Tabulated band gap and transverse speed of sound for crystals that contain hydrogen

Collected below are the band gap and transverse speed of sound of 10 crystals that contain hydrogen, obtained from PBEsol calculations carried out with VASP.

| crystal | structure | band gap (eV) | transverse speed of sound (km/s) |
|---|---|---|---|
| K3CdH5 | I4/mcm | 3.35 | 2.258 |
| NaLi3H4 | Pm-3m | 3.25 | 5.699 |
| LuTiH4 | P4/mmm | 0.00 | 2.833 |
| BaSr5H3N3 | P31m | 1.86 | 2.350 |
| SrGaSiH | P3m1 | 0.26 | 3.250 |
| Sc3GaH12 | R-3m | 0.99 | 2.345 |
| K2HBr | P4/mmm | 3.11 | 2.039 |
| CaHF | P4/nmm | 2.44 | 3.852 |
| BaGaGeH | P3m1 | 0.18 | 2.614 |
| BaAlGeH | P3m1 | 0.67 | 2.895 |

- Of the crystals listed, K3CdH5 has the largest band gap, at 3.35 eV, and LuTiH4 the smallest, at 0.00 eV.
- Ordering the crystals by transverse speed of sound does not bring any clear order into their values of band gap.
- Splitting the table, one finds a mean band gap of 0.48 eV among the 3 crystals that contain gallium and of 2.10 eV among the others.

It should be kept in mind that calculations like these cannot tell whether all of the crystals can be made. Several exist only on paper.